**Crystals that contain magnesium, computed minimum direct gaps**

The table below lists the minimum direct gaps of 11 crystals that contain magnesium, calculated with G0W0@r2SCAN in VASP. Structural relaxation was carried out separately, with HSE06, before the present calculations. The column for mean atomic mass requires no calculation of the kind described above. It is determined by the formula.

| crystal | structure | mean atomic mass (u) | minimum direct gap (eV) |
|---|---|---|---|
| MgSiP2 | I-42d | 28.6 | 2.20 |
| MgBe2P2 | P-3m1 | 20.9 | 3.75 |
| MgS | wurtzite | 28.2 | 5.24 |
| MgBe2As2 | P-3m1 | 38.4 | 3.36 |
| Mg5TeSe4 | I4/m | 56.5 | 3.05 |
| Mg2C | antifluorite | 20.2 | 2.44 |
| MgNiO3 | R-3 | 26.2 | 2.95 |
| Sr3MgO4 | Pm-3m | 43.9 | 4.03 |
| KMg4As2P | P4/mmm | 39.6 | 2.35 |
| MgBe2N2 | P-3m1 | 14.1 | 7.27 |
| Mg3BN3 | P4/mmm | 18.0 | 1.99 |

The table does not suggest any clear connection between the minimum direct gap and the mean atomic mass. The largest minimum direct gap in the table belongs to MgBe2N2, at 7.27 eV. The smallest belongs to Mg3BN3, at 1.99 eV.